**Calculated band gaps of crystals that contain sulfur**

My calculations with revPBE in Quantum ESPRESSO gave the band gaps of the 6 crystals that contain sulfur shown in the table. Before these calculations, I had relaxed the crystal structures with PBE. Unlike the other columns, the mean atomic mass comes from the formula and not from the calculations. As is usual for revPBE, the calculated band gaps are expected to be smaller than measured ones.

| crystal | mean atomic mass (u) | band gap (eV) |
|---|---|---|
| HgS (P6_3mc) | 116 | 0.000 |
| TiS (NiAs type) | 40 | 0.000 |
| Ca4CSI2 (C2/m) | 57 | 0.930 |
| CdPbS2 (R3m) | 96 | 1.288 |
| NaBiS2 (R-3m) | 74 | 1.538 |
| ZnS (P6_3mc) | 49 | 2.217 |

Comparing the mean atomic mass with the band gap, I did not see a consistent pattern in these crystals.